### Crystals that contain oxygen: effective hole mass, band gap and effective electron mass

For 10 crystals that contain oxygen, I give the effective hole mass, band gap and effective electron mass below. These are calculated values, obtained with r2SCAN as implemented in VASP. The crystal structures were relaxed beforehand with PBE+D3(BJ). Mean atomic masses come from the chemical formulas and are not part of the computed results.

| crystal | structure | mean atomic mass (u) | hole mass (mₑ) | band gap (eV) | electron mass (mₑ) |
|---|---|---|---|---|---|
| ZnSnO2 | Imma | 54 | 0.891 | 1.63 | 0.253 |
| HgO | Pnma | 108 | 1.282 | 1.37 | 1.304 |
| SrO | P4/nmm | 52 | 1.492 | 3.86 | 0.404 |
| MgO | rock salt | 20 | 0.894 | 5.63 | 0.363 |
| WMoO4 | P-6m2 | 57 | 0.493 | 0.56 | 0.645 |
| ZnCdSnO3 | P4mm | 57 | 0.844 | 0.56 | 0.319 |
| MgCd2Sn3O6 | P4mm | 58 | 0.871 | 0.46 | 1.186 |
| CdSnO2 | P2_1/m | 66 | 0.868 | 0.64 | 0.410 |
| MgCdSnO3 | P4mm | 51 | 0.671 | 1.04 | 0.381 |
| MgAl2SiO6 | P-3m1 | 20 | 1.313 | 2.07 | 0.470 |

Where the effective hole mass is larger, the band gap is usually larger too. MgCd2Sn3O6 and MgCdSnO3 do not fit the tendency. With 0.871 mₑ against 0.671 mₑ, MgCd2Sn3O6 has the larger effective hole mass, while its band gap of 0.46 eV is smaller than the 1.04 eV of MgCdSnO3. A second exception: MgAl2SiO6 has the larger effective hole mass (1.313 mₑ against 0.894 mₑ for MgO), yet its band gap is smaller (2.07 eV against 5.63 eV). For the 4 entries that contain cadmium, the mean band gap comes to 0.68 eV. For the others it is 2.52 eV. I note that ZnSnO2 and MgO are close in effective hole mass, 0.891 mₑ versus 0.894 mₑ, yet far apart in band gap, 1.63 eV versus 5.63 eV. Of all entries, MgO shows the largest band gap, 5.63 eV. At the other end is MgCd2Sn3O6, with 0.46 eV. Caveat: calculations of this kind say nothing about whether all of these crystals can be made, and some have only been described on paper.